### A table of ionisation energy, minimum direct gap and electron affinity for films with (001) faces that contain germanium

The 12 films with (001) faces that contain germanium in the table were treated with r2SCAN in VASP 6.6.1, and their ionisation energy, minimum direct gap and electron affinity are given as calculated. All structures were first relaxed with PBE and then used for these calculations.

| crystal | crystal structure | film | ionisation energy (eV) | minimum direct gap (eV) | electron affinity (eV) |
|---|---|---|---|---|---|
| GeSnO4(001) | P2/c | 5.1 Å | 9.0 | 3.275 | 5.8 |
| Si2Ge(001) | C2/c | 16.2 Å, H-capped | 4.6 | 0.978 | 3.7 |
| Ge(001) | P4_32_12 | 7.2 Å, H-capped | 5.4 | 1.784 | 3.6 |
| HfGeO4(001) | I4_1/a | 10.6 Å | 7.9 | 4.300 | 3.9 |
| GeO2(001) | – | 9 Å, O at the surface | 8.4 | 2.389 | 6.1 |
| Si3Ge(001) | C2/m | 20.0 Å, H-capped | 4.8 | 1.230 | 3.8 |
| SiGeO4(001) | P2_1/c | 9.4 Å | 7.5 | 3.221 | 4.3 |
| MgGeO3(001) | C2/m | 11.9 Å | 7.5 | 3.224 | 4.4 |
| Ge5S2O8(001) | – | 9 Å, S at the surface | 7.2 | 1.901 | 5.4 |
| Al4GeO8(001) | C2/m | 7.6 Å | 6.9 | 2.246 | 4.7 |
| Ge3SeO5(001) | – | 11 Å, Se at the surface | 6.6 | 1.646 | 5.0 |
| Ge5Se2O8(001) | – | 9 Å, Se at the surface | 6.6 | 1.585 | 5.1 |

The ionisation energy ranges from 4.6 eV for Si2Ge(001) to 9.0 eV for GeSnO4(001). Ordered by minimum direct gap, the crystals fall roughly into the same order of ionisation energy.

MgGeO3(001) is an exception: its minimum direct gap is larger than that of GeO2(001) (3.224 eV against 2.389 eV), yet its ionisation energy is lower (7.5 eV against 8.4 eV). Crystals that contain oxygen, 9 in number, average 7.5 eV in ionisation energy, while the remainder average 4.9 eV.